The table below lists the gap between filled and empty levels and substitution energy of 6 niobium-doped crystals that contain oxygen, as calculated with PBEsol in SIESTA.

| crystal | crystal structure | defect | gap between filled and empty levels (eV) | substitution energy (eV) |
|---|---|---|---|---|
| HfO2 | I4_1/amd | Nb-doped, −0.5% biaxial strain in the (001) plane, cell of 30 atoms | 0.1 | 3.794 |
| ZrHf3O8 | Pmm2 | Nb-doped, cell of 24 atoms | 0.0 | 3.655 |
| Sr3ZrTi2O9 | P-3m1 | Nb-doped, cell of 45 atoms | 0.0 | 1.564 |
| MgTa2O6 | P4_2/mnm | Nb-doped, cell of 36 atoms | 2.6 | 0.821 |
| ScTa2AlO8 | Imm2 | Nb-doped, cell of 36 atoms | 2.4 | 0.817 |
| W3MoO12 | Pmm2 | Nb-doped, cell of 32 atoms | 0.0 | -0.062 |

The substitution energy does not follow the gap between filled and empty levels in any evident way here.